Results for crystals that contain indium: formation energy and Fermi velocity

We calculate the formation energy and Fermi velocity of 6 crystals that contain indium with AM05 in SIESTA, and the table below gives the results.

```
crystal,formation energy (eV/atom),mean Fermi velocity (×10⁵ m/s)
InCu2 (I4/mmm),0.054,12.045
InCu2Au (P4/mmm),-0.048,11.587
ZrInCN (P4/mmm),-0.233,7.451
CrInCN (P4/mmm),0.756,3.451
InSn (CsCl type),0.011,13.519
InAgSn2 (C2/m),0.052,10.942
```

Sorting by formation energy leaves the Fermi velocity without a clear pattern. The formation energy is highest for CrInCN, at 0.756 eV/atom, and lowest for ZrInCN, at −0.233 eV/atom.